**Computed transverse speed of sound, bulk modulus and Poisson's ratio for a set of crystals of space group Ima2**

We calculate the transverse speed of sound, bulk modulus and Poisson's ratio of 12 crystals of space group Ima2 with PET-OMAD-S, using UPET 0.3.1, and collect the results in the table below. Note the difference in origin: the calculations give the other values, while the formula gives the mean atomic mass.

| crystal | transverse speed of sound (km/s) | bulk modulus (GPa) | mean atomic mass (u) | Poisson's ratio |
|---|---|---|---|---|
| GaInSb2 | 2.011 | 43.3 | 107.0 | 0.276 |
| GaAlSb2 | 2.378 | 48.0 | 85.1 | 0.258 |
| In2AsP | 2.327 | 59.0 | 83.9 | 0.294 |
| ZnBeTeSe | 2.488 | 60.4 | 70.2 | 0.272 |
| ZrSnN2 | 2.096 | 75.7 | 59.5 | 0.348 |
| HfSnN2 | 1.873 | 83.9 | 81.3 | 0.347 |
| TiSnN2 | 2.728 | 95.6 | 48.6 | 0.313 |
| ZrHfGa | 2.349 | 106.0 | 113.1 | 0.285 |
| YAlN2 | 2.718 | 138.5 | 36.0 | 0.394 |
| HfTaSi | 2.725 | 160.7 | 129.2 | 0.255 |
| HfMoSi | 2.910 | 170.2 | 100.8 | 0.279 |
| HfWSi | 2.623 | 187.6 | 130.1 | 0.288 |

The bulk modulus ranges from 43.3 GPa for GaInSb2 up to 187.6 GPa for HfWSi. In general, a higher transverse speed of sound goes with a higher bulk modulus in this table. Compare GaAlSb2 and HfSnN2: the transverse speed of sound is 2.378 km/s for GaAlSb2 and 1.873 km/s for HfSnN2, while the bulk modulus is 48.0 GPa and 83.9 GPa. So GaAlSb2 has the higher transverse speed of sound but a lower bulk modulus. Down one group, the bulk modulus follows no steady trend: TiSnN2 95.6 GPa, ZrSnN2 75.7 GPa, HfSnN2 83.9 GPa.